Let's start with the table. It has 10 films that contain boron, and the electron affinity, band gap and ionisation energy for each come from calculations with PBEsol in VASP 6.6.1. We took the structures as relaxed with PBE and then ran the calculations on them.

| crystal | crystal structure | film | electron affinity (eV) | band gap (eV) | ionisation energy (eV) |
|---|---|---|---|---|---|
| BN(10-10) | wurtzite | 19.9 Å | 2.72 | 3.7 | 6.441 |
| InBP2(11-20) | R3m | 3.7 Å | 4.25 | 1.1 | 5.396 |
| B2PN(11-20) | R3m | 5.8 Å | 4.26 | 1.1 | 5.389 |
| AlBPN(11-20) | P3m1 | 6.3 Å | 3.48 | 1.8 | 5.319 |
| B2Te5(100) | I4/m | 8.0 Å | 4.11 | 0.9 | 4.972 |
| BSb(110) | – | 8 Å, Sb at the surface | 4.64 | 0.2 | 4.818 |
| In2BAs3(11-20) | P3m1 | 8.1 Å | 4.21 | 0.6 | 4.784 |
| In2BSb2P(11-20) | P3m1 | 8.4 Å | 4.31 | 0.3 | 4.596 |
| Sr2MgB2O6(100) | C2/m | 8.0 Å | 1.12 | 3.3 | 4.433 |
| B6As2PN3(10-10) | P31m | 13.4 Å | 4.03 | 0.2 | 4.282 |

Now compare electron affinity with band gap: crystals with a larger electron affinity mostly have a smaller band gap. If you compare B2PN(11-20) with B6As2PN3(10-10), it goes against the trend. B2PN(11-20) has the larger electron affinity (4.26 eV against 4.03 eV), and still its band gap (1.1 eV) is larger than that of B6As2PN3(10-10) (0.2 eV).